# Crystals of space group C2/m: minimum direct gaps

This table covers 8 crystals of space group C2/m. Their minimum direct gaps were calculated with LDA using GPAW 26.7.0. The crystal structures had been relaxed with PBEsol before these calculations. Only the formula is needed for the mean atomic mass, which is therefore not a result of the calculations.

```
crystal     minimum direct gap (eV)  mean atomic mass (u)
Sc5In2N7                       1.21                    39
ScIn2Cu3O6                     1.38                    47
KTlO                           1.67                    86
SiGe3O8                        1.98                    31
Ga4GeO8                        2.25                    37
CaV2O6                         2.54                    26
HfSi3O8                        3.30                    33
Be3CdF8                        5.10                    24
```

In this set the minimum direct gap is largest for Be3CdF8 (5.10 eV) and smallest for Sc5In2N7 (1.21 eV). The mean atomic mass and the minimum direct gap mostly move in opposite directions in this table. KTlO runs against this tendency: its mean atomic mass of 86 u is higher than that of Sc5In2N7 (39 u), yet its minimum direct gap, 1.67 eV, is larger than the 1.21 eV of Sc5In2N7.